## Films that contain antimony: mean nearest-neighbour distance, electron affinity and ionisation energy

The table below lists the mean nearest-neighbour distance, electron affinity and ionisation energy of 8 films that contain antimony, all calculated with PBEsol in VASP.

```json
[
  {"crystal": "Al3SbAs2(11-20)", "crystal structure": "P3m1", "film": "4.1 Å", "mean nearest-neighbour distance (Å)": 2.444, "electron affinity (eV)": 3.787, "ionisation energy (eV)": 5.5},
  {"crystal": "Al3Ga3Sb2As3P(010)", "crystal structure": "Cm", "film": "6.1 Å", "mean nearest-neighbour distance (Å)": 2.456, "electron affinity (eV)": 4.958, "ionisation energy (eV)": 5.2},
  {"crystal": "Al3Ga2Sb4P(11-20)", "crystal structure": "R3m", "film": "4.2 Å", "mean nearest-neighbour distance (Å)": 2.521, "electron affinity (eV)": 3.762, "ionisation energy (eV)": 5.1},
  {"crystal": "ZnAlSbTe(11-20)", "crystal structure": "R3m", "film": "8.7 Å", "mean nearest-neighbour distance (Å)": 2.618, "electron affinity (eV)": 3.883, "ionisation energy (eV)": 5.0},
  {"crystal": "Sb3As2(11-20)", "crystal structure": "–", "film": "11 Å, As at the surface", "mean nearest-neighbour distance (Å)": 2.615, "electron affinity (eV)": 4.713, "ionisation energy (eV)": 4.9},
  {"crystal": "BiSbTe2Se(010)", "crystal structure": "Cm", "film": "8.5 Å", "mean nearest-neighbour distance (Å)": 2.772, "electron affinity (eV)": 4.286, "ionisation energy (eV)": 4.7},
  {"crystal": "CdSb(010)", "crystal structure": "Pbca", "film": "4.1 Å", "mean nearest-neighbour distance (Å)": 2.766, "electron affinity (eV)": 3.603, "ionisation energy (eV)": 4.5},
  {"crystal": "Ba2AgSb(110)", "crystal structure": "Heusler", "film": "8.7 Å", "mean nearest-neighbour distance (Å)": 3.483, "electron affinity (eV)": 2.815, "ionisation energy (eV)": 2.9}
]
```

Al3SbAs2(11-20) has the highest ionisation energy in the table, at 5.5 eV, and Ba2AgSb(110) has the lowest ionisation energy, at 2.9 eV. A smaller mean nearest-neighbour distance is usually found in the crystals with a higher ionisation energy, although not in every case. An example that breaks the trend is ZnAlSbTe(11-20), which has a higher ionisation energy than Sb3As2(11-20) (5.0 eV and 4.9 eV) but a mean nearest-neighbour distance that is larger (2.618 Å and 2.615 Å).